Calculation record: volume per atom, Young's modulus and Poisson's ratio of crystals that contain titanium

This table contains 19 crystals that contain titanium. For each, the volume per atom, Young's modulus and Poisson's ratio were calculated with rigid-ion Morse in LAMMPS.

```
crystal	structure	volume per atom (Å³)	Young's modulus (GPa)	Poisson's ratio
TiSiGe2O8	Cmmm	9.39	382.37	0.2640
Zr4TiO10	R-3m	10.82	357.94	0.2910
TiSi3O8	P2/m	8.84	340.38	0.3021
TiO2	rutile	10.47	330.94	0.2569
Zr2TiSiO8	Cmmm	11.05	319.53	0.2998
TiSnO4	P-42_1m	11.20	316.36	0.2599
Ti2Sn3O10	Cmmm	11.35	310.60	0.2638
TiSiSn2O8	Immm	10.64	309.80	0.2831
Ba3Zr2TiO9	P4/mmm	14.17	256.95	0.2546
CaTi2ZnO6	P4/mmm	11.28	251.86	0.2552
Sr2ZrTiO6	P4/m	13.15	240.08	0.2525
BaSr2ZrTi2O9	P-3m1	13.02	230.92	0.2718
Ba2SrZrTi2O9	P-3m1	13.20	228.28	0.2727
TiZn4SiO8	F-43m	9.98	218.78	0.2922
TiSnO4	I-4m2	12.32	197.29	0.3152
MgZrTiO5	Cmc2_1	12.72	193.17	0.3004
Mg2ZrTi3O10	Cm	12.21	188.61	0.3067
ZrTiGe4O12	C2	13.52	151.62	0.2733
TiGeO4	F-43m	22.02	78.68	0.3729
```

Across the table, the volume per atom mostly decreases as the Young's modulus increases. Compared with TiZn4SiO8, Ti2Sn3O10 has a higher Young's modulus (310.60 GPa against 218.78 GPa) but a volume per atom that is larger (11.35 Å³ against 9.98 Å³). This pair runs against the tendency. Splitting the table gives 5 crystals that contain silicon, with a mean Young's modulus of 314.17 GPa. The other crystals average 238.09 GPa.